Crystals of three elements: density of states near the Fermi level, density and mean nearest-neighbour distance

The density of states near the Fermi level, density and mean nearest-neighbour distance of 10 crystals of three elements are shown below. They were computed with GPAW at the PBEsol level. The mean atomic mass depends only on the formula. The calculations do not affect it.

```
crystal                mean atomic mass (u)  DOS within 0.2 eV of the Fermi level (states/eV per atom)  density (g/cm³)  mean nearest-neighbour distance (Å)
MgSnS2 (P4/mmm)                       51.78                                                      0.059             4.13                               2.7478
TiRuS4 (Cmmm)                         46.20                                                      0.619             4.27                               2.3283
Zn4As2Se (P-6m2)                      70.05                                                      0.071             4.99                               2.3764
Al4NiCu3 (R3)                         44.66                                                      0.253             5.74                               2.4500
ZnFeTe2 (P-3m1)                       94.11                                                      0.337             8.12                               2.5978
MnAlPb (P4/nmm)                       96.37                                                      0.509             8.84                               2.6538
Cu6SnPb (Pmm2)                        88.40                                                      0.272            10.15                               2.5907
Ni2AuSn (P-6m2)                      108.27                                                      0.537            11.15                               2.5131
HfMoGe (I4mm)                        115.69                                                      0.440            11.39                               2.7487
LuPtBi (half-Heusler)                193.01                                                      0.062            13.51                               2.8484
```

Most crystals with a higher mean atomic mass also show a larger mean nearest-neighbour distance. Ni2AuSn goes against this tendency when set beside MgSnS2. Its mean atomic mass is higher (108.27 u against 51.78 u). Its mean nearest-neighbour distance is smaller (2.5131 Å against 2.7478 Å). Of the crystals in the table, LuPtBi has the largest mean nearest-neighbour distance, at 2.8484 Å. TiRuS4 has the smallest, at 2.3283 Å.